# Calculated lattice parameter c, mean nearest-neighbour distance and density of states near the Fermi level of crystals of space group P-6 that contain nitrogen

The table lists the lattice parameter c, mean nearest-neighbour distance and density of states near the Fermi level of 9 crystals of space group P-6 that contain nitrogen, calculated with PBEsol in VASP 6.6.1.

| crystal | c (Å) | mean nearest-neighbour distance (Å) | DOS within 0.2 eV of the Fermi level (states/eV per atom) |
|---|---|---|---|
| TiTa2N3 | 2.86 | 2.06 | 0.2 |
| TiTaVN3 | 2.80 | 2.00 | 0.3 |
| NbV2N3 | 2.77 | 1.95 | 0.3 |
| HfTaVN3 | 2.85 | 2.09 | 0.3 |
| ZrTaVN3 | 2.85 | 2.10 | 0.4 |
| TaCrWN3 | 2.81 | 2.04 | 0.5 |
| Zr2NbN3 | 2.97 | 2.17 | 0.6 |
| NbMo2N3 | 2.87 | 2.03 | 0.8 |
| VW2N3 | 2.78 | 2.01 | 0.8 |

In this set, the density of states near the Fermi level did not follow the lattice parameter c in any clear way. The series TiTaVN3 0.3 states/eV per atom, ZrTaVN3 0.4 states/eV per atom, HfTaVN3 0.3 states/eV per atom differed in one element only, taken down a group, yet the density of states near the Fermi level went up at some steps and down at others.